The following table presents calculated values of the formation energy, volume per atom and maximum atomic spin moment for 10 crystals of three elements. The calculations were performed in VASP with PBE+U. Whereas the other quantities were calculated, the mean atomic mass is fixed by the chemical formula.

| crystal | structure | formation energy (eV/atom) | volume per atom (Å³) | max. spin moment of an atom (μB) | mean atomic mass (u) |
|---|---|---|---|---|---|
| MnHg2O3 | Pmmn | −1.019 | 15.57 | 4.5 | 84 |
| Rb3MnF5 | P4/mbm | −2.844 | 21.21 | 4.6 | 45 |
| Gd2MoC2 | Pnma | −0.232 | 17.71 | 6.9 | 87 |
| Li3FeF6 | R-3 | −2.994 | 10.91 | 4.4 | 19 |
| Eu9PdW4 | P6_3/mmc | 0.367 | 31.88 | 6.9 | 158 |
| Fe2SeO6 | P321 | −1.409 | 10.41 | 4.3 | 32 |
| EuPdGe2 | Immm | −0.634 | 21.32 | 6.7 | 101 |
| CoBi2O4 | P4_2/mbc | −1.487 | 16.81 | 2.7 | 77 |
| LiFeF3 | Cmc2_1 | −2.829 | 11.64 | 3.8 | 24 |
| Mn5Sb3O14 | P31m | −1.593 | 15.10 | 3.9 | 39 |

As a general tendency, rather than a rule, the crystals with a larger maximum atomic spin moment are also those with a higher mean atomic mass. Compared with CoBi2O4, Li3FeF6 has the larger maximum atomic spin moment (4.4 μB against 2.7 μB) and nevertheless the lower mean atomic mass (19 u against 77 u), contrary to the tendency. The 4 crystals that contain oxygen have a mean maximum atomic spin moment of 3.9 μB, against 5.5 μB for the remaining crystals.